**Table of formation energy, estimated Vickers hardness and Poisson's ratio for crystals of space group I-4m2 that contain phosphorus**

The table lists the formation energy, estimated Vickers hardness and Poisson's ratio of 8 crystals of space group I-4m2 that contain phosphorus. All values were calculated with PET-MAD-S 1.6 in UPET.

| crystal | formation energy (eV/atom) | estimated Vickers hardness (GPa) | Poisson's ratio |
|---|---|---|---|
| In5As4P | -0.3760 | 4 | 0.31 |
| Al8Sb4As3P | -0.4064 | 5 | 0.26 |
| Ga2InP3 | -0.4500 | 6 | 0.26 |
| Ga5As4P | -0.4541 | 6 | 0.24 |
| AlIn2P3 | -0.4793 | 5 | 0.28 |
| Al2InAs2P | -0.5477 | 6 | 0.27 |
| Al5As4P | -0.6351 | 6 | 0.25 |
| Al3As2P | -0.6493 | 6 | 0.25 |

The Poisson's ratio ranges from 0.24 for Ga5As4P to 0.31 for In5As4P. The Poisson's ratio tends to fall as the estimated Vickers hardness rises. It is mostly lower where the estimated Vickers hardness is higher.

Check Al2InAs2P and Al8Sb4As3P for yourself. Al2InAs2P has the higher estimated Vickers hardness (6 GPa, against 5 GPa for Al8Sb4As3P), yet its Poisson's ratio (0.27) is higher than that of Al8Sb4As3P (0.26). The mean Poisson's ratio is 0.28 for the 4 crystals that contain indium. It is 0.25 for the remaining ones.